### Table of maximum shift of a host atom and outward shift of the neighbours for selenium vacancies in crystals that contain sulfur

This table collects calculated maximum shift of a host atom and outward shift of the neighbours for 10 selenium vacancies in crystals that contain sulfur, obtained with PBE+D3(BJ) in GPAW.

<table>
<tr><th>crystal</th><th>crystal structure</th><th>defect</th><th>max. shift of a host atom (Å)</th><th>mean outward shift of neighbours (Å)</th></tr>
<tr><td>Ga2SeS</td><td>P3m1</td><td>Se vacancy (site 1 of 4), cell of 47 atoms</td><td>0.377</td><td>-0.37</td></tr>
<tr><td>Ga3InSe2S2</td><td>P3m1</td><td>Se vacancy (next to 3 In), cell of 31 atoms</td><td>0.273</td><td>-0.26</td></tr>
<tr><td>Ga8Te4Se3S</td><td>P3m1</td><td>Se vacancy (site 1 of 3), cell of 47 atoms</td><td>0.896</td><td>-0.11</td></tr>
<tr><td>W4Se7S</td><td>P3m1</td><td>Se vacancy (site 2 of 7), cell of 35 atoms</td><td>0.090</td><td>-0.08</td></tr>
<tr><td>NbWSe3S</td><td>P3m1</td><td>Se vacancy (site 1 of 3), cell of 23 atoms</td><td>0.089</td><td>-0.07</td></tr>
<tr><td>Mo2SeS3</td><td>P3m1</td><td>Se vacancy, cell of 23 atoms</td><td>0.055</td><td>-0.04</td></tr>
<tr><td>Mo2TeSe2S</td><td>P3m1</td><td>Se vacancy (site 2 of 2), cell of 23 atoms</td><td>0.047</td><td>-0.04</td></tr>
<tr><td>MoSeS</td><td>P3m1</td><td>Se vacancy (site 4 of 4), cell of 35 atoms</td><td>0.043</td><td>-0.03</td></tr>
<tr><td>HfTiSeS3</td><td>P3m1</td><td>Se vacancy, cell of 23 atoms</td><td>0.023</td><td>0.02</td></tr>
<tr><td>Nb2TeSeS2</td><td>P3m1</td><td>Se vacancy, cell of 23 atoms</td><td>0.261</td><td>0.19</td></tr>
</table>

The largest maximum shift of a host atom in the table belongs to the Se vacancy in Ga8Te4Se3S (0.896 Å), the smallest to the Se vacancy in HfTiSeS3 (0.023 Å). In this table, the maximum shift of a host atom tends to fall as the outward shift of the neighbours rises.

The tendency does not hold for the Se vacancy in Nb2TeSeS2 and the Se vacancy in Mo2TeSe2S. With 0.19 Å against -0.04 Å, the Se vacancy in Nb2TeSeS2 leads in outward shift of the neighbours, while its maximum shift of a host atom of 0.261 Å is larger than the 0.047 Å of the Se vacancy in Mo2TeSe2S. For the 3 crystals that contain gallium, the mean maximum shift of a host atom comes to 0.515 Å. The remaining crystals average 0.087 Å.